# Volume per atom and density of crystals of space group C2/m

Using MACE with MACE-MPA-0, we computed the volume per atom and density of 19 crystals of space group C2/m. The results are listed in the table. Unlike the other columns, the mean atomic mass did not come from the calculations, since it follows from the formula alone.

| crystal | volume per atom (Å³) | density (g/cm³) | mean atomic mass (u) |
|---|---|---|---|
| SnPbTe2 | 34.11 | 7.07 | 145 |
| CaMnTe2 | 28.89 | 5.03 | 88 |
| Ti5Te8 | 26.22 | 6.14 | 97 |
| Ag3AuSn4 | 24.11 | 8.57 | 124 |
| MnPb2S3 | 23.56 | 6.64 | 94 |
| AuPd3Sn4 | 21.51 | 9.56 | 124 |
| Ni3Te4 | 20.82 | 7.82 | 98 |
| Li12IBr2Cl9 | 18.73 | 2.54 | 29 |
| Mg4ZnS5 | 17.50 | 3.06 | 32 |
| BaBiO3 | 17.19 | 7.62 | 79 |
| TlCu7O4 | 14.91 | 6.62 | 59 |
| Mg2HfSn2O8 | 13.01 | 5.82 | 46 |
| Ni5Si3Ge2 | 12.97 | 6.70 | 52 |
| CrMoSi4 | 12.91 | 5.58 | 43 |
| VO2 | 12.04 | 3.81 | 28 |
| ZrTa2C3 | 11.73 | 11.54 | 82 |
| NaLiCO3 | 11.64 | 2.14 | 15 |
| ZrMo2N3 | 11.22 | 8.02 | 54 |
| MnCrB8 | 7.46 | 4.30 | 19 |

SnPbTe2 had the largest volume per atom of all the crystals, 34.11 Å³, whereas the volume per atom of MnCrB8 was the smallest, 7.46 Å³. Crystals with a larger volume per atom tended to have a higher mean atomic mass as well. This did not hold for Li12IBr2Cl9 and ZrTa2C3. The volume per atom of Li12IBr2Cl9 was larger, 18.73 Å³ against 11.73 Å³, yet its mean atomic mass was lower, 29 u against 82 u. The 4 crystals that contain tellurium had a mean volume per atom of 27.51 Å³, while the mean for the remaining crystals was 15.37 Å³. Although the volume per atom of ZrTa2C3 (11.73 Å³) was very close to that of NaLiCO3 (11.64 Å³), the mean atomic mass was clearly different: 82 u for ZrTa2C3 and 15 u for NaLiCO3.